The table reports transverse speed of sound and maximum zone-centre phonon frequency without LO shift for 10 crystals of four elements. These values were not measured but calculated, with PBEsol in GPAW 26.7.0.

\begin{tabular}{lrrr}
\hline
crystal & structure & transverse speed of sound (km/s) & max. phonon at Γ, no LO shift (cm⁻¹) \\
\hline
Ba2TaAlO6 & P4/mmm & 3.91 & 702.2 \\
CaLi4MgSi2 & R3m & 3.29 & 406.9 \\
CdGeH2O4 & Pm & 3.24 & 2273.2 \\
K2Mg2SbP & P4mm & 2.56 & 302.3 \\
MgZnCdS3 & P3m1 & 2.38 & 369.1 \\
Rb2NaInF6 & Fm-3m & 2.31 & 503.1 \\
SnPbTeS & R3m & 2.04 & 162.3 \\
Mg3HgSe2S2 & P3m1 & 1.94 & 361.4 \\
SnPb3Te3Se & P4/mmm & 1.88 & 118.5 \\
CsGeI2Br & P4/mmm & 1.68 & 65.5 \\
\hline
\end{tabular}

Crystals with a higher maximum zone-centre phonon frequency without LO shift tend to have a higher transverse speed of sound as well. One deviation is seen for Rb2NaInF6 compared with K2Mg2SbP: the maximum zone-centre phonon frequency without LO shift is higher for Rb2NaInF6 (503.1 cm⁻¹) than for K2Mg2SbP (302.3 cm⁻¹), whereas the transverse speed of sound of Rb2NaInF6 (2.31 km/s) is lower than that of K2Mg2SbP (2.56 km/s). Values of the transverse speed of sound range from 1.68 km/s for CsGeI2Br to 3.91 km/s for Ba2TaAlO6.